### Defect formation energy and maximum shift of a host atom of point defects in crystals that contain niobium

The 13 point defects in crystals that contain niobium in the table below were treated with PBE in VASP, and their calculated defect formation energy and maximum shift of a host atom are listed.

```
crystal      crystal structure                                                    defect  defect formation energy (eV)  max. shift of a host atom (Å)
Hf3NbO8                   Pmm2                          F interstitial, cell of 25 atoms                         -2.69                            0.7
Nb                         bcc                          B interstitial, cell of 33 atoms                          0.09                            0.5
TaNbO5                    Pmm2                       Ta-on-Nb antisite, cell of 28 atoms                         -0.49                            0.0
NbW2CN2                   P3m1  C-on-N antisite (next to 3 Nb and 3 W), cell of 24 atoms                          0.16                            0.0
Nb2CO                    P-6m2                          B interstitial, cell of 37 atoms                          1.20                            0.1
Nb2InC                P6_3/mmc                          N interstitial, cell of 33 atoms                          1.27                            0.2
Nb2VN3                  Pmn2_1                Nb vacancy (site 1 of 2), cell of 23 atoms                          4.36                            0.1
TaNbC2                   P-6m2                C vacancy (next to 6 Nb), cell of 31 atoms                          1.04                            0.1
TiTa2NbAl12               Pmmm         Nb-on-Al antisite (site 5 of 6), cell of 32 atoms                          0.90                            0.1
Ta2NbC3                  P-3m1                C vacancy (next to 6 Ta), cell of 23 atoms                          0.61                            0.0
Nb4GaSe8                 F-43m                         Ga interstitial, cell of 27 atoms                          1.49                            0.3
ZrTaNb2Si8                C222                              Nb vacancy, cell of 35 atoms                          3.70                            0.2
NbAs2                     C2/m                              Nb vacancy, cell of 35 atoms                          3.96                            0.1
```

For the crystals in the table, the defect formation energy and the maximum shift of a host atom appear to be unrelated. The highest defect formation energy in the table is that of the Nb vacancy in Nb2VN3 (4.36 eV), and the lowest is that of the F interstitial in Hf3NbO8 (-2.69 eV). Of the crystals in the table, 3 contain oxygen. Their mean defect formation energy is -0.66 eV, whereas the remaining crystals average 1.76 eV.